Using GPAW 26.7.0 and PBEsol, we determined the maximum atomic spin moment and substitution energy of 10 cobalt-doped crystals. The table summarizes these results.

```
crystal,crystal structure,defect,max. spin moment of an atom (μB),substitution energy (eV)
Cu,fcc,"Co-doped, cell of 27 atoms",0.450,0.6
BaPd2As2,I4/mmm,"Co-doped, cell of 25 atoms",0.602,0.8
GaAgTe2,I-42d,"Co-doped, cell of 32 atoms",1.482,1.6
NaCuSe,P4/nmm,"Co-doped, cell of 24 atoms",1.578,1.2
Cu2ZnSnS4,I-42m,"Co-doped, cell of 32 atoms",1.646,0.8
RbAgO,I4/mmm,"Co-doped, cell of 36 atoms",1.757,0.0
Fe2B,I4/mcm,"Co-doped, cell of 24 atoms",1.817,0.1
MnAl2Cu,P4/mmm,"Co-doped, cell of 32 atoms",2.078,-0.7
MnB2,P6/mmm,"Co-doped, cell of 24 atoms",2.080,1.2
Fe2S3O12,R-3,"Co-doped, cell of 34 atoms",4.020,1.5
```

The values gave no indication of a clear link between the substitution energy and the maximum atomic spin moment. Among these crystals, the maximum atomic spin moment was largest for Co-doped Fe2S3O12, with 4.020 μB, and smallest for Co-doped Cu, with 0.450 μB.